Below are 8 crystals that contain tellurium. Their band gaps come from calculations with TASK, run in VASP 6.6.1. These results rest on structures relaxed with r2SCAN, which is another method than the one used here. Keep in mind that the mean atomic mass is fixed by the formula. It is not an outcome of the calculations.

```
crystal,mean atomic mass (u),band gap (eV)
HgTe (rock salt),164.09,0.000
Ag2HgSnTe4 (Pmm2),130.68,0.000
HfRuTe (half-Heusler),135.72,0.736
LiAlTe2 (P3m1),72.28,1.804
TeSeO6 (R-3),37.82,1.842
BeCdTeSe (Pmm2),82.00,2.259
TeSO6 (R-3),31.96,2.281
TeO2 (P2_12_12_1),53.20,4.173
```

It helps to look at a subset. Among the crystals, 3 contain oxygen. Their mean band gap is 2.765 eV, against 0.960 eV for the remaining ones. Most crystals with a higher mean atomic mass have a smaller band gap. This is a tendency, not a strict rule. HfRuTe and Ag2HgSnTe4 go against this tendency. HfRuTe has the higher mean atomic mass of the two (135.72 u and 130.68 u), but its band gap of 0.736 eV is larger than that of Ag2HgSnTe4, which is 0.000 eV.